For 12 crystals that contain phosphorus, the table gives longitudinal speed of sound, elastic constant C33 and shear modulus as calculated with PET-OMAD-S in UPET 0.3.1.

```
crystal	longitudinal speed of sound (km/s)	C33 (GPa)	shear modulus (GPa)
GaB2PN2 (P3m1)	9.036	507.0	111.19
Al4GaP5 (R3m)	7.178	157.1	43.19
Mo2AsP (P-6m2)	6.393	407.7	104.34
Al5In2P7 (R3m)	6.311	146.8	36.87
Al4Ga3As2P5 (R3m)	6.151	150.6	41.90
AlIn2P3 (P3m1)	5.293	132.2	33.13
Ca2LaPC (P4mm)	4.547	49.5	19.98
Ga3BiP2 (I-4m2)	4.238	91.4	30.12
GaPO4 (I-4)	4.233	55.0	22.15
AlIn5Sb4P2 (P3m1)	3.782	93.7	20.50
K3P (P6_3/mmc)	3.561	33.0	6.51
K4CdP2 (R-3m)	3.460	39.4	7.82
```

At the top of the range, GaB2PN2 reaches a shear modulus of 111.19 GPa. At the bottom stands K3P with 6.51 GPa. As a rule, a higher elastic constant C33 goes with a higher shear modulus in this table. Against the trend, the shear modulus of AlIn5Sb4P2 (20.50 GPa) is lower than that of Ga3BiP2 (30.12 GPa), even though the elastic constant C33 of AlIn5Sb4P2 is higher, 93.7 GPa against 91.4 GPa.